The table below lists the formation energy, transverse speed of sound and shear modulus of 19 crystals that contain zinc. All values were calculated with MACE-MPA-0 in MACE.

```
crystal                formation energy (eV/atom)  transverse speed of sound (km/s)  shear modulus (GPa)
Mg3Zn5Te8 (Pm)                            -0.6394                               1.9                   17
ZnCdSnO4 (Pmma)                           -1.5601                               2.7                   46
Mg3Zn4CdO8 (P3m1)                         -1.9563                               2.8                   36
CaZn2SbAs (P3m1)                          -0.5397                               2.0                   21
Hf2ZnCdO6 (R3)                            -2.7131                               2.1                   35
Zn5Cd2O7 (R3m)                            -1.4109                               2.3                   31
CaZn2CdO4 (Amm2)                          -1.7744                               2.1                   20
ZnSiBiSb (I2_12_12_1)                      0.1320                               1.6                   15
Zn2GaIn3O8 (R-3m)                         -1.7124                               3.1                   59
Mg2ZnHgTe3Se (Aem2)                       -0.6582                               1.7                   15
Zn6Te5Se (P31m)                           -0.5278                               2.0                   21
Zn3AsP (Cmme)                              0.0067                               1.8                   16
Y3Zn2Ag (P4/mmm)                          -0.3657                               2.3                   32
Zn2Cu4GeSnSe8 (C2)                        -0.3826                               2.0                   22
Zn2SeO (P-4m2)                            -1.0274                               2.3                   28
V2Zn5Al (C222)                             0.0369                               2.3                   35
Zn8SeS6O (F-43m)                          -0.8411                               2.7                   30
MgZn3Cd2O6 (P1)                           -1.6031                               2.4                   30
Y2ZnRh (P4/mmm)                           -0.6188                               2.3                   34
```

Averaged over the 3 crystals that contain tellurium, the shear modulus is 18 GPa, compared with 31 GPa for the rest. Looking down the table, you will see that a higher shear modulus mostly comes with a higher transverse speed of sound, although not in every case. Zn8SeS6O runs against this trend. Its transverse speed of sound is higher than that of Hf2ZnCdO6 (2.7 km/s against 2.1 km/s), yet its shear modulus is lower (30 GPa against 35 GPa).